For 6 crystals with the Heusler structure that contain ruthenium, the table gives the lattice parameter a and Poisson's ratio as calculated with PBEsol in VASP.

| crystal | a (Å) | Poisson's ratio |
|---|---|---|
| AlGaRu2 | 5.97 | 0.2889 |
| Al2NiRu | 5.84 | 0.2958 |
| V2RuW | 6.02 | 0.3007 |
| AlRu2Mo | 6.06 | 0.3386 |
| CoRu2Sn | 6.11 | 0.3493 |
| RuWGe2 | 6.11 | 0.4033 |

In most cases, a crystal whose lattice parameter a is larger also has a higher Poisson's ratio. Compare AlGaRu2 with Al2NiRu: the lattice parameter a is 5.97 Å and 5.84 Å, so AlGaRu2 has the larger lattice parameter a. The Poisson's ratio of AlGaRu2 (0.2889) is nevertheless lower than that of Al2NiRu (0.2958). The Poisson's ratio ranges from 0.2889 for AlGaRu2 to 0.4033 for RuWGe2. The 3 crystals that contain aluminium have a mean Poisson's ratio of 0.3078. The others have a mean of 0.3511.